Table of surface energy and mean nearest-neighbour distance for films that contain sulfur

Calculated here with PET-OMat-S in UPET: surface energy and mean nearest-neighbour distance of 12 films that contain sulfur, one row per crystal.

| crystal | crystal structure | film | surface energy (J/m²) | mean nearest-neighbour distance (Å) |
|---|---|---|---|---|
| ZnCdSeS(11-20) | P3m1 | 8.1 Å | 0.3 | 2.40 |
| CoMo2S4(100) | C2/m | 11.3 Å | 2.3 | 2.27 |
| CuBiS2(010) | Pnma | 9.7 Å | 0.3 | 2.34 |
| BaZrS3(11-20) | P3m1 | 4.5 Å | 0.1 | 2.51 |
| ZnBeTeS(010) | Cm | 5.8 Å | 0.3 | 2.23 |
| SrAgSF(100) | P4/nmm | 6.1 Å | 0.7 | 2.46 |
| MoCS(010) | Cmc2_1 | 5.0 Å | −0.3 | 1.88 |
| InCd2CuS4(100) | I-42m | 14.1 Å | 0.8 | 2.41 |
| NiS(11-20) | NiAs type | 5.1 Å | 0.4 | 2.23 |
| CdS(11-20) | wurtzite | 8.3 Å | 0.3 | 2.51 |
| NaYS2(11-20) | R-3m | 6.0 Å | 0.9 | 2.69 |
| Cu2GeTeS2(100) | Imm2 | 3.9 Å | 0.2 | 2.28 |

Looking down the surface energy column, the values run from −0.3 J/m² for MoCS(010) to 2.3 J/m² for CoMo2S4(100). Across these crystals, surface energy and mean nearest-neighbour distance do not follow each other in any evident way.